### The defect formation energy, maximum shift of a host atom and outward shift of the neighbours of nitrogen vacancies

Below are calculated values of the defect formation energy, maximum shift of a host atom and outward shift of the neighbours for 11 nitrogen vacancies. The method is PET-MAD-S 1.6, and the program is UPET.

```
crystal,crystal structure,defect,defect formation energy (eV),max. shift of a host atom (Å),mean outward shift of neighbours (Å)
InBSbN,R3m,"N vacancy, cell of 27 atoms",2.055,0.266,-0.27
AlGa3AsN3,P3m1,"N vacancy (site 3 of 3), cell of 31 atoms",2.643,0.709,-0.20
Ta2Mo2CN3,P3m1,"N vacancy (site 2 of 3), cell of 31 atoms",2.528,0.120,-0.05
Ta5NbN6,P-6,"N vacancy, cell of 35 atoms",2.799,0.056,-0.01
TaNb7N8,Fmm2,"N vacancy (site 3 of 3), cell of 31 atoms",3.516,0.026,0.00
HfTi3N4,Pmmm,"N vacancy (site 2 of 3), cell of 31 atoms",2.927,0.027,0.01
ZrTiNbN3,I4mm,"N vacancy (next to 1 Nb, 4 Ti and 1 Zr), −1% biaxial strain in the (001) plane, cell of 29 atoms",2.323,0.049,0.02
TiMoN,P31m,"N vacancy (site 1 of 2), cell of 26 atoms",3.440,0.043,0.02
ZrHfTi2N4,R-3m,"N vacancy (next to 3 Hf and 3 Ti), cell of 31 atoms",3.082,0.059,0.03
Ti2CN,R-3m,"N vacancy, cell of 31 atoms",2.989,0.059,0.05
Ti2AlN,P6_3/mmc,"N vacancy, cell of 31 atoms",5.107,0.055,0.05
```

The table shows a link between the two properties. A higher defect formation energy mostly comes with a larger outward shift of the neighbours. The tendency fails for the N vacancy in Ta5NbN6 and the N vacancy in ZrTiNbN3. Of the two, the N vacancy in Ta5NbN6 has the higher defect formation energy, with 2.799 eV against 2.323 eV. But the outward shift of the neighbours of the N vacancy in Ta5NbN6 is smaller: -0.01 Å against 0.02 Å.

The defects are neutral. Their energies are for atoms exchanged with the pure elements.